Crystals of space group I4_1/amd that contain selenium and their calculated density and mean nearest-neighbour distance

The following table summarizes the density and mean nearest-neighbour distance of 6 crystals of space group I4_1/amd that contain selenium, as calculated with VASP 6.6.1 at the PBEsol level.

<table>
<tr><th>crystal</th><th>density (g/cm³)</th><th>mean nearest-neighbour distance (Å)</th></tr>
<tr><td>Bi2Se</td><td>8.78</td><td>2.938</td></tr>
<tr><td>Sb2Se</td><td>6.38</td><td>2.847</td></tr>
<tr><td>InAgSe2</td><td>7.27</td><td>2.774</td></tr>
<tr><td>As2Se</td><td>6.01</td><td>2.628</td></tr>
<tr><td>P2Se</td><td>4.53</td><td>2.481</td></tr>
<tr><td>HfSiSe4</td><td>6.01</td><td>2.350</td></tr>
</table>

Among the crystals considered, Bi2Se has the largest mean nearest-neighbour distance, at 2.938 Å, while the smallest mean nearest-neighbour distance, 2.350 Å, is obtained for HfSiSe4. Crystals with a larger mean nearest-neighbour distance tend to have a higher density as well. An exception is found for Sb2Se and InAgSe2. The mean nearest-neighbour distance of Sb2Se is larger (2.847 Å against 2.774 Å), yet its density is lower (6.38 g/cm³ against 7.27 g/cm³). In the series P2Se 2.481 Å, As2Se 2.628 Å, Sb2Se 2.847 Å, Bi2Se 2.938 Å, only one element changes, moving down a group of the periodic table, and the mean nearest-neighbour distance increases at each step.